What follows is a table of 11 crystals that contain selenium with their mean nearest-neighbour distance and formation energy, each value calculated with PBEsol in GPAW.

```
crystal,structure,mean nearest-neighbour distance (Å),formation energy (eV/atom)
Sn2SeS,Cm,2.6734,-0.47
Ti2RuSeS2,C2,2.4114,-0.97
Hg4TeSe2S,P-42m,2.6304,-0.20
Y3BiSe4,Pm-3m,2.9068,-1.36
Zn2Cd2SeS3,Fmm2,2.3944,-0.69
InCuSe2,I-42d,2.4527,-0.41
Al2GaInTe3Se,Immm,2.8153,-0.27
Sn3SeS2,C2/c,2.8624,-0.45
RhSe2,Pa-3,2.4905,-0.45
BeCd5Se6,P-3m1,2.7323,-0.41
Na2Li2SeS,R3m,2.6869,-1.11
```

The highest formation energy belongs to Hg4TeSe2S and the lowest formation energy belongs to Y3BiSe4, with values of -0.20 eV/atom and -1.36 eV/atom. Between the mean nearest-neighbour distance and the formation energy I can see no clear relation in this table. Sn2SeS and Na2Li2SeS have nearly the same mean nearest-neighbour distance, 2.6734 Å and 2.6869 Å, yet their formation energies differ clearly, at -0.47 eV/atom and -1.11 eV/atom.

These calculations do not settle whether each of these crystals can be made, and some of them exist only on paper.